Below are the band gaps of 19 crystals that contain chlorine, obtained from PBEsol calculations in FLEUR. The column of mean atomic mass is fixed by the composition and does not depend on the calculations.

| crystal | structure | mean atomic mass (u) | band gap (eV) |
|---|---|---|---|
| Cs2AgBiCl6 | Fm-3m | 79.5 | 1.590 |
| LiAuAsCl | Pmmn | 78.6 | 0.000 |
| CuCl | rock salt | 49.5 | 0.412 |
| HfCl2 | fluorite | 83.1 | 0.000 |
| CsTiCl3 | cubic perovskite | 57.4 | 0.000 |
| CaCdAsCl | P-6m2 | 65.7 | 0.000 |
| BaCl2 | Pnma | 69.4 | 4.878 |
| Na4AgCl5 | Immm | 37.7 | 2.589 |
| Zn2NCl | P3m1 | 45.1 | 0.000 |
| YZrHCl | R3m | 54.1 | 0.000 |
| LaBrCl2 | Pm | 72.4 | 3.557 |
| BaHCl | P4/nmm | 57.9 | 3.050 |
| MgCl2 | Pnnm | 31.7 | 4.820 |
| CsLiCl2 | P4/nmm | 52.7 | 5.173 |
| CoCl3 | ReO3 type | 41.3 | 0.000 |
| Cu2Ag3Cl5 | C2/m | 62.8 | 0.645 |
| La3In4Cl | I4/mcm | 113.9 | 0.000 |
| AgBi2S3Cl | P2_1/m | 93.9 | 0.556 |
| ZnCl2 | Pnnm | 45.4 | 3.167 |

Across the table, the band gap varies without evident dependence on the mean atomic mass. The mean atomic mass is 57.4 u for CsTiCl3 and 57.9 u for BaHCl, nearly equal, whereas the band gap is clearly different at 0.000 eV and 3.050 eV respectively.

These calculations say nothing about whether each crystal can be made. Some of them exist only on paper.